For 14 crystals of three elements, the table gives the minimum optical phonon frequency and mean nearest-neighbour distance. These are calculated values, obtained with CHGNet 0.3.0 in the chgnet package.

```
crystal                    min. optical phonon at Γ (cm⁻¹)  mean nearest-neighbour distance (Å)
KCdI3 (cubic perovskite)                               -41                               3.2497
InAlSb2 (R3m)                                           29                               2.7611
In2PN (P3m1)                                            30                               2.2919
Mn3Co2O5 (R-3m)                                         59                               2.1935
TaAgO3 (cubic perovskite)                             -101                               2.1659
VMoN2 (P-3m1)                                           69                               2.1032
SrZn2O3 (Cmmm)                                        -169                               2.0660
HfSnO4 (P-4m2)                                        -109                               2.0591
MgVO3 (cubic perovskite)                              -304                               2.0570
In6MoO12 (R-3)                                          20                               2.0511
FeSbO3 (R3c)                                            76                               2.0205
HfVO4 (I-4m2)                                         -164                               1.9908
Ta3VO8 (P2/m)                                           54                               1.9761
MgSiN2 (I-42d)                                         216                               1.8503
```

The mean nearest-neighbour distance is largest for KCdI3, with 3.2497 Å, and smallest for MgSiN2, with 1.8503 Å. In this table there is no clear relation between the mean nearest-neighbour distance and the minimum optical phonon frequency. The mean nearest-neighbour distance of MgVO3 (2.0570 Å) is close to that of In6MoO12 (2.0511 Å), yet their minimum optical phonon frequency differs clearly, at -304 cm⁻¹ and 20 cm⁻¹. Negative values in the frequency table below are how imaginary phonon frequencies are listed. Where one appears, the structure is not stable as given.